For 11 crystals of three elements, the table gives the elastic constants C13 as calculated in SevenNet 0.13.0 at the SevenNet-l3i5 level. The mean atomic mass was obtained from the formula and is not an output of the runs.

| crystal | mean atomic mass (u) | C13 (GPa) |
|---|---|---|
| Zr3Si5C8 (P3m1) | 31.89 | 70.47 |
| LaAlGe (I4_1md) | 79.51 | 57.95 |
| SrZnO2 (R-3m) | 46.25 | 48.16 |
| Ga2FeAu (P4/mmm) | 98.07 | 110.21 |
| TiInP2 (P4/mmm) | 56.16 | 55.71 |
| Co2PdPt (P4mm) | 104.84 | 137.51 |
| TaWGe (I4mm) | 145.81 | 226.53 |
| Co3Ni2Ag (P-3m1) | 67.01 | 84.64 |
| Zr3Au4Pb2 (P-62m) | 163.99 | 82.17 |
| SiSnC2 (R3m) | 42.70 | 66.73 |
| Zr2TiZn (R-3m) | 73.92 | 80.81 |

The elastic constant C13 ranges from 48.16 GPa for SrZnO2 to 226.53 GPa for TaWGe. The elastic constant C13 and the mean atomic mass tend to rise together: a higher elastic constant C13 usually comes with a higher mean atomic mass.

Zr3Si5C8 and TiInP2 go against this tendency. Zr3Si5C8 has the higher elastic constant C13 (70.47 GPa against 55.71 GPa), yet its mean atomic mass is lower: 31.89 u against 56.16 u. The elastic constant C13 hardly separates Zr3Au4Pb2 (82.17 GPa) from Zr2TiZn (80.81 GPa). Their mean atomic masses, 163.99 u and 73.92 u, are clearly apart.